Below are 8 films with (10-10) faces. For each, band gap, ionisation energy and electron affinity were calculated with PBE, using GPAW 26.7.0. These calculations start from structures relaxed with another method, PBEsol.

| crystal | crystal structure | film | band gap (eV) | ionisation energy (eV) | electron affinity (eV) |
|---|---|---|---|---|---|
| InAs(10-10) | wurtzite | 18.7 Å | 0.341 | 4.81 | 4.47 |
| Ga2SbP(10-10) | – | 8 Å, P at the surface | 0.689 | 5.30 | 4.61 |
| Li3N(10-10) | P6/mmm | 9.4 Å | 0.894 | 2.79 | 1.90 |
| Sc2GaN3(10-10) | P-3m1 | 10.8 Å | 1.091 | 4.30 | 3.21 |
| Sr2MgH6(10-10) | P-3m1 | 4.7 Å | 1.187 | 2.45 | 1.27 |
| Cd3Se2S(10-10) | – | 11 Å, S at the surface | 1.340 | 5.90 | 4.56 |
| GaInS3(10-10) | R32 | 3.7 Å | 1.902 | 6.28 | 4.38 |
| Zn2TeSe(10-10) | – | 7 Å, Se at the surface | 1.967 | 5.72 | 3.76 |

A larger electron affinity mostly goes with a higher ionisation energy. Compare Ga2SbP(10-10) and GaInS3(10-10). For Ga2SbP(10-10), the electron affinity is 4.61 eV, for GaInS3(10-10) it is 4.38 eV. So the electron affinity of Ga2SbP(10-10) is larger. But the ionisation energy of Ga2SbP(10-10), 5.30 eV, is lower than that of GaInS3(10-10), 6.28 eV. Ga2SbP(10-10) has the largest electron affinity in the table, 4.61 eV. The smallest electron affinity belongs to Sr2MgH6(10-10), with 1.27 eV.